# Computed density and mean nearest-neighbour distance across crystals of four elements

For 20 crystals of four elements, the table gives density and mean nearest-neighbour distance. The values come from LDA calculations that I run in VASP. The mean atomic mass is taken from the formula, not from the calculations.

```
crystal	structure	density (g/cm³)	mean atomic mass (u)	mean nearest-neighbour distance (Å)
HfReSe2S2	P-6m2	8.09	98	2.508
Cd3TeSeS	Imm2	5.69	96	2.597
Li3ZnPt3Ge	Pmm2	11.40	93	2.581
PtSnSe2S2	Pm	7.22	89	2.461
Mg2SnPI3	P4/mmm	4.84	83	2.887
HfNb2WN4	P2/m	12.06	76	2.173
AlGaInAs3	P3m1	5.04	73	2.462
Co2NiPdGe4	Pm	8.93	72	2.337
Si2Ge2PbC	Imm2	6.02	70	2.114
Ba4ZrHf3O12	Im-3m	8.04	68	2.233
Al2In2As3N	Pm	5.25	65	2.249
TiCrPb2O6	P4/mmm	8.95	61	2.062
SrHf2ZnO6	P4/mmm	7.66	61	2.178
BaSrTe2O6	Pm	5.78	58	2.033
HfV2RuS8	P2/m	5.35	53	2.312
Zn3Be3FeCo	P-4m2	6.90	42	2.379
ZrHfTi2O8	C222	5.50	41	1.964
LiTi2BiO6	R3	6.18	41	1.934
Al4CoNi3Si4	Cm	4.69	38	2.318
KLi4NbO5	P-1	3.51	22	1.955
```

I see a tendency for the mean nearest-neighbour distance to be larger in crystals whose mean atomic mass is higher. HfNb2WN4 and Zn3Be3FeCo go against this: HfNb2WN4 has the higher mean atomic mass (76 u against 42 u), yet its mean nearest-neighbour distance is smaller, 2.173 Å against 2.379 Å. The mean nearest-neighbour distance ranges from 1.934 Å for LiTi2BiO6 up to 2.887 Å for Mg2SnPI3.